Results for crystals of space group P3m1 that contain cobalt: maximum zone-centre phonon frequency without LO shift, Young's modulus, elastic constant C33 and volume per atom

Calculations with PET-OMat-S, carried out in UPET, provide the maximum zone-centre phonon frequency without LO shift, Young's modulus, elastic constant C33 and volume per atom of the 6 crystals of space group P3m1 that contain cobalt listed below.

```
crystal      max. phonon at Γ, no LO shift (cm⁻¹)  Young's modulus (GPa)  C33 (GPa)  volume per atom (Å³)
Fe3Co7                                      267.0                    174        178                10.780
ZnCoO2                                      516.7                     97        197                12.361
CoSnN2                                      492.9                     85        215                13.090
CoNi2Mo2Si4                                 370.0                    143        240                14.083
ZrTiTa2Co8                                  344.8                    219        304                12.796
Co8NiRu                                     279.0                    247        333                11.219
```

The maximum zone-centre phonon frequency without LO shift ranges from 267.0 cm⁻¹ for Fe3Co7 to 516.7 cm⁻¹ for ZnCoO2. A tendency is apparent: where the maximum zone-centre phonon frequency without LO shift is higher, the Young's modulus is usually lower. The tendency is not followed by ZnCoO2 and CoSnN2. Here ZnCoO2 has the higher maximum zone-centre phonon frequency without LO shift, 516.7 cm⁻¹ compared with 492.9 cm⁻¹, while its Young's modulus of 97 GPa is higher than the value of 85 GPa for CoSnN2.